**Calculated maximum atomic spin moment and gap between filled and empty levels for point defects in crystals that contain yttrium**

Below are 6 point defects in crystals that contain yttrium. Their maximum atomic spin moment and gap between filled and empty levels come from calculations with vdW-DF-cx, run in SIESTA. The atomic positions and cell shapes had already been relaxed with PBEsol. The present calculations start from those structures.

```
crystal   crystal structure                                            defect  max. spin moment of an atom (μB)  gap between filled and empty levels (eV)
YNbGe2O8                I-4        Ge vacancy (site 2 of 2), cell of 23 atoms                               0.6                                     0.000
LaYO3                  P3m1                        Zr-doped, cell of 30 atoms                               0.3                                     0.091
Y2Mn2O7               Fd-3m                      Mn vacancy, cell of 43 atoms                               2.6                                     0.000
KYSO                   Pmm2                 Y-on-K antisite, cell of 32 atoms                               0.0                                     0.268
LaYTa2O8                 P2                 Ta interstitial, cell of 25 atoms                               0.4                                     0.054
YScTa2O8                 P2  Y-on-Ta antisite (site 2 of 2), cell of 24 atoms                               0.4                                     0.000
```

Compare the columns for maximum atomic spin moment and gap between filled and empty levels. Where the maximum atomic spin moment is larger, the gap between filled and empty levels is mostly smaller.